Here are the substitution energy and density of states near the Fermi level I calculated for 13 lead-doped crystals that contain nitrogen, using r2SCAN as implemented in VASP.

```
crystal	crystal structure	defect	substitution energy (eV)	DOS within 0.4 eV of the Fermi level (states/eV per atom)
NbN	NiAs type	Pb-doped, cell of 36 atoms	6.6	0.24
ZrTi3N4	Pm-3m	Pb-doped, cell of 32 atoms	9.0	0.40
Zr2Hf2C3N	R-3m	Pb-doped, cell of 32 atoms	7.8	0.19
ScTiN2	P4/mmm	Pb-doped, cell of 32 atoms	9.2	0.32
ZrHfN2	P-1	Pb-doped, cell of 32 atoms	6.9	0.27
ZrHf3Mo2N6	R3	Pb-doped, cell of 48 atoms	5.7	0.38
TaBiSN2	P-6m2	Pb-doped, cell of 30 atoms	0.0	0.17
Ga4SbAs2N	Pmm2	Pb-doped, cell of 32 atoms	0.1	0.08
AlIn3PN3	P3m1	Pb-doped, cell of 32 atoms	2.3	0.13
ZrTi4N5	C2/m	Pb-doped, cell of 30 atoms	8.5	0.38
GaInAsN	P3m1	Pb-doped, cell of 36 atoms	1.3	0.15
Ta2NbN3	P-6	Pb-doped, cell of 36 atoms	8.1	0.17
Hf3Ti3C2N4	Cm	Pb-doped, cell of 36 atoms	7.7	0.26
```

The substitution energy follows the density of states near the Fermi level fairly well, in the sense that crystals whose density of states near the Fermi level is higher mostly have a higher substitution energy too. Not every pair fits, though. Pb-doped ZrHf3Mo2N6 has a density of states near the Fermi level of 0.38 states/eV per atom and Pb-doped Ta2NbN3 one of 0.17 states/eV per atom, so Pb-doped ZrHf3Mo2N6 is the one with the higher density of states near the Fermi level, and still its substitution energy of 5.7 eV is lower than the 8.1 eV of Pb-doped Ta2NbN3. I also found Pb-doped TaBiSN2 and Pb-doped AlIn3PN3 running the other way. The density of states near the Fermi level of Pb-doped TaBiSN2 is higher than that of Pb-doped AlIn3PN3, 0.17 states/eV per atom versus 0.13 states/eV per atom, and yet the substitution energy of Pb-doped TaBiSN2 is lower, at 0.0 eV versus 2.3 eV. Among the crystals that contain titanium, of which there are 4, the mean substitution energy comes to 8.6 eV. The other crystals have a mean of 4.3 eV. The highest substitution energy belongs to Pb-doped ScTiN2 and the lowest substitution energy belongs to Pb-doped TaBiSN2, with values of 9.2 eV and 0.0 eV. The defects are all neutral, and their energies refer to atoms exchanged with the pure elements.